Computed ionisation energy and minimum direct gap for films with (010) faces

Using HSE06@PBE as implemented in GPAW, we computed the ionisation energy and minimum direct gap of 17 films with (010) faces. The table below summarizes these values. All structures had previously been relaxed with PBE, a different method from the one used for the properties.

\begin{tabular}{lrrrr}
\hline
crystal & crystal structure & film & ionisation energy (eV) & minimum direct gap (eV) \\
\hline
GaAl3N4(010) & Cm & 4.7 Å & 6.3 & 2.971 \\
TaNbO5(010) & P2\_1/m & 5.8 Å & 7.4 & 4.514 \\
MgSiN2(010) & Pna2\_1 & 16.2 Å & 6.4 & 4.493 \\
GeSnO4(010) & P2\_12\_12 & 7.7 Å & 8.8 & 2.844 \\
SnSiO4(010) & Cmmm & 9.8 Å & 8.3 & 2.959 \\
BiSeCl(010) & Pnma & 4.2 Å & 6.4 & 3.201 \\
Al4As3F3(010) & Cm & 5.9 Å & 6.0 & 1.946 \\
BaCl2(010) & Pnma & 7.1 Å & 8.4 & 6.564 \\
AlGaInAs3(010) & Imm2 & 4.2 Å & 5.6 & 2.010 \\
YTaO4(010) & P2/c & 11.1 Å & 8.8 & 6.199 \\
GaInAsP(010) & Pmc2\_1 & 14.3 Å & 5.2 & 1.304 \\
LaBO3(010) & P2\_1/m & 5.1 Å & 7.7 & 5.950 \\
ZnWO4(010) & P2/c & 11.6 Å & 8.5 & 4.898 \\
GaAlSb2(010) & Cm & 4.4 Å & 5.3 & 1.899 \\
SiO2(010) & Cc & 8.8 Å & 8.0 & 3.547 \\
HfO2(010) & Pca2\_1 & 15.2 Å & 8.2 & 5.340 \\
Zn3Be3Se2S4(010) & Cm & 5.6 Å & 6.9 & 3.344 \\
\hline
\end{tabular}

Among these crystals, BaCl2(010) has the largest minimum direct gap at 6.564 eV, while GaInAsP(010) has the smallest at 1.304 eV. As a rule, though not without exceptions, a larger minimum direct gap goes along with a higher ionisation energy in this set. An exception is TaNbO5(010): its minimum direct gap is larger than that of GeSnO4(010) (4.514 eV against 2.844 eV), yet its ionisation energy is lower (7.4 eV against 8.8 eV). MgSiN2(010) and SnSiO4(010) likewise do not follow the pattern: with a minimum direct gap of 4.493 eV, MgSiN2(010) lies above SnSiO4(010) at 2.959 eV, but the ionisation energy of MgSiN2(010), 6.4 eV, is lower than the 8.3 eV found for SnSiO4(010). The mean minimum direct gap is 1.753 eV among the 3 crystals that contain arsenic and 4.194 eV among the rest.